### Table of maximum zone-centre phonon frequency without LO shift, effective electron mass and minimum optical phonon frequency for crystals that contain silver

Using the unnamed code and r2SCAN, we calculated the maximum zone-centre phonon frequency without LO shift, effective electron mass and minimum optical phonon frequency for 13 crystals that contain silver, and the table shows the results. One property here is not a result of the calculations at all: the mean atomic mass follows from the formula alone.

```json
[
  {"crystal": "AlAgSeS (I2_12_12_1)", "max. phonon at Γ, no LO shift (cm⁻¹)": 429.5, "electron mass (mₑ)": 0.208, "mean atomic mass (u)": 61, "min. optical phonon at Γ (cm⁻¹)": 20},
  {"crystal": "AgBSe2 (I-42d)", "max. phonon at Γ, no LO shift (cm⁻¹)": 578.2, "electron mass (mₑ)": 0.223, "mean atomic mass (u)": 69, "min. optical phonon at Γ (cm⁻¹)": 27},
  {"crystal": "BeAg2SnS4 (I-4)", "max. phonon at Γ, no LO shift (cm⁻¹)": 504.4, "electron mass (mₑ)": 0.212, "mean atomic mass (u)": 59, "min. optical phonon at Γ (cm⁻¹)": 36},
  {"crystal": "LiAl2AgTe4 (I-4)", "max. phonon at Γ, no LO shift (cm⁻¹)": 326.6, "electron mass (mₑ)": 0.205, "mean atomic mass (u)": 85, "min. optical phonon at Γ (cm⁻¹)": 41},
  {"crystal": "LiAl2AgSe4 (I-4)", "max. phonon at Γ, no LO shift (cm⁻¹)": 367.8, "electron mass (mₑ)": 0.212, "mean atomic mass (u)": 61, "min. optical phonon at Γ (cm⁻¹)": 49},
  {"crystal": "LiIn2AgS4 (I-4)", "max. phonon at Γ, no LO shift (cm⁻¹)": 350.7, "electron mass (mₑ)": 0.227, "mean atomic mass (u)": 59, "min. optical phonon at Γ (cm⁻¹)": 52},
  {"crystal": "GaAgSnS4 (I-4)", "max. phonon at Γ, no LO shift (cm⁻¹)": 354.4, "electron mass (mₑ)": 0.253, "mean atomic mass (u)": 61, "min. optical phonon at Γ (cm⁻¹)": 55},
  {"crystal": "ZnCuAgGeS4 (I-4)", "max. phonon at Γ, no LO shift (cm⁻¹)": 365.6, "electron mass (mₑ)": 0.163, "mean atomic mass (u)": 55, "min. optical phonon at Γ (cm⁻¹)": 58},
  {"crystal": "TiZnCuAgS4 (I-4)", "max. phonon at Γ, no LO shift (cm⁻¹)": 405.0, "electron mass (mₑ)": 1.356, "mean atomic mass (u)": 52, "min. optical phonon at Γ (cm⁻¹)": 59},
  {"crystal": "ZnCuAgSiS4 (I-4)", "max. phonon at Γ, no LO shift (cm⁻¹)": 496.5, "electron mass (mₑ)": 0.230, "mean atomic mass (u)": 49, "min. optical phonon at Γ (cm⁻¹)": 62},
  {"crystal": "LiAl2AgS4 (I-4)", "max. phonon at Γ, no LO shift (cm⁻¹)": 441.4, "electron mass (mₑ)": 0.300, "mean atomic mass (u)": 37, "min. optical phonon at Γ (cm⁻¹)": 69},
  {"crystal": "KNa2AgO2 (I4mm)", "max. phonon at Γ, no LO shift (cm⁻¹)": 535.0, "electron mass (mₑ)": 0.708, "mean atomic mass (u)": 37, "min. optical phonon at Γ (cm⁻¹)": 88},
  {"crystal": "LiAgB2O4 (I-4)", "max. phonon at Γ, no LO shift (cm⁻¹)": 957.2, "electron mass (mₑ)": 0.554, "mean atomic mass (u)": 25, "min. optical phonon at Γ (cm⁻¹)": 127}
]
```

Look down the table and a trend appears: crystals whose minimum optical phonon frequency is higher usually have an effective electron mass that is larger. The trend does not hold for ZnCuAgGeS4 and AgBSe2. With 58 cm⁻¹ against 27 cm⁻¹, ZnCuAgGeS4 is the one whose minimum optical phonon frequency is higher, but its effective electron mass is smaller (0.163 mₑ against 0.223 mₑ). Of all the crystals here, TiZnCuAgS4 has the largest effective electron mass (1.356 mₑ) and ZnCuAgGeS4 the smallest (0.163 mₑ). Swap one element for the next one down its group, and the effective electron mass goes down every time: LiAl2AgS4 0.300 mₑ, LiAl2AgSe4 0.212 mₑ, LiAl2AgTe4 0.205 mₑ. ZnCuAgGeS4 and TiZnCuAgS4 have nearly the same minimum optical phonon frequency, 58 cm⁻¹ and 59 cm⁻¹, but clearly different effective electron masses: 0.163 mₑ against 1.356 mₑ.